### Crystals of space group R3: band gap, effective electron mass, mean nearest-neighbour distance and formation energy

Calculated band gap, effective electron mass, mean nearest-neighbour distance and formation energy for 16 crystals of space group R3 follow. Method: PBEsol, program: VASP.

| crystal | band gap (eV) | electron mass (mₑ) | mean nearest-neighbour distance (Å) | formation energy (eV/atom) |
|---|---|---|---|---|
| Cd3Se2S | 0.6 | 0.07 | 2.5716 | -0.57 |
| Zn3TeO6 | 1.2 | 0.22 | 1.9689 | -1.35 |
| MgIn2GeO6 | 2.0 | 0.23 | 1.9722 | -1.94 |
| AlGa2InO6 | 2.6 | 0.25 | 1.9323 | -2.15 |
| HfZn2PbO6 | 1.5 | 0.28 | 2.0195 | -1.92 |
| LaAl2Ga5O12 | 2.6 | 0.29 | 1.9326 | -2.38 |
| Si5SnC6 | 2.2 | 0.38 | 1.9055 | -0.05 |
| ZrHf3Zn4O12 | 3.6 | 0.41 | 2.0046 | -2.71 |
| Li16TaNbP8O | 1.8 | 0.61 | 2.3346 | -0.82 |
| Y3ScO6 | 4.5 | 0.65 | 2.1574 | -3.64 |
| TiWH2O6 | 1.9 | 0.73 | 1.5318 | -1.90 |
| Li2HfTeO6 | 3.1 | 0.80 | 1.9541 | -2.26 |
| K2Li2Ta3NbO12 | 2.7 | 1.08 | 2.0111 | -2.69 |
| NaFeAs2O6 | 0.4 | 1.46 | 1.8678 | -1.32 |
| NiSiBi2O6 | 1.1 | 1.55 | 1.9403 | -1.59 |
| TiMnNi2O6 | 0.7 | 2.12 | 1.8883 | -1.79 |

The table shows band gap falling as formation energy rises. Crystals with a higher formation energy mostly have a smaller band gap. Compare Si5SnC6 and TiMnNi2O6: formation energy is -0.05 eV/atom and -1.79 eV/atom, band gap is 2.2 eV and 0.7 eV. So Si5SnC6 has the higher formation energy but the larger band gap. At the top of the formation energy range is Si5SnC6 with -0.05 eV/atom. At the bottom is Y3ScO6 with -3.64 eV/atom.